The table below lists the effective electron mass and effective hole mass of 9 crystals of space group Pnma that contain oxygen, all calculated with PBEsol in VASP.

| crystal | electron mass (mₑ) | hole mass (mₑ) |
|---|---|---|
| YGaO3 | 0.460 | 1.131 |
| KTaO3 | 0.904 | 1.533 |
| AlPO4 | 0.461 | 1.811 |
| SrSnO3 | 0.397 | 1.905 |
| AlHO2 | 0.392 | 2.062 |
| La2TiO5 | 2.066 | 2.117 |
| Ca2SiO4 | 0.541 | 3.572 |
| Al2SnO5 | 0.354 | 4.000 |
| Sc2SnO5 | 0.595 | 4.325 |

Comparing effective electron mass with effective hole mass across the table reveals no clear pattern.